The electron affinity and band gap of 8 films with (10-10) faces, calculated at the PBE0@PBE level with GPAW, are listed in the table. The geometries used here were obtained from an earlier relaxation with r2SCAN.

| crystal | crystal structure | film | electron affinity (eV) | band gap (eV) |
|---|---|---|---|---|
| Mg3Zn2CdTe6(10-10) | P31m | 20.1 Å | 3.19 | 3.1 |
| CdTe(10-10) | wurtzite | 4.0 Å | 3.04 | 3.2 |
| Mg4PBr5(10-10) | P-62m | 6.8 Å | 2.58 | 4.2 |
| ZrSiC2(10-10) | P6_3mc | 8.5 Å | 2.39 | 1.4 |
| AlN(10-10) | P6_3/mmc | 17.2 Å | 2.00 | 3.7 |
| CsCdBr3(10-10) | P6_3/mmc | 6.6 Å | 1.83 | 5.1 |
| SiC(10-10) | P6_3mc | 10.7 Å, H-capped | 1.72 | 4.2 |
| CsCaBr3(10-10) | P6_3/mmc | 6.7 Å | 0.73 | 6.6 |

The upper end of the band gap range is occupied by CsCaBr3(10-10) (6.6 eV) and the lower end by ZrSiC2(10-10) (1.4 eV). A larger band gap is generally accompanied by a smaller electron affinity, although the trend is not strict. This tendency is not followed by CdTe(10-10) and ZrSiC2(10-10). Although the band gap of CdTe(10-10) is larger (3.2 eV against 1.4 eV), its electron affinity of 3.04 eV is larger than the 2.39 eV of ZrSiC2(10-10). Averaged over the 3 crystals that contain bromine, the band gap amounts to 5.3 eV. The average over the rest of the table is 3.1 eV.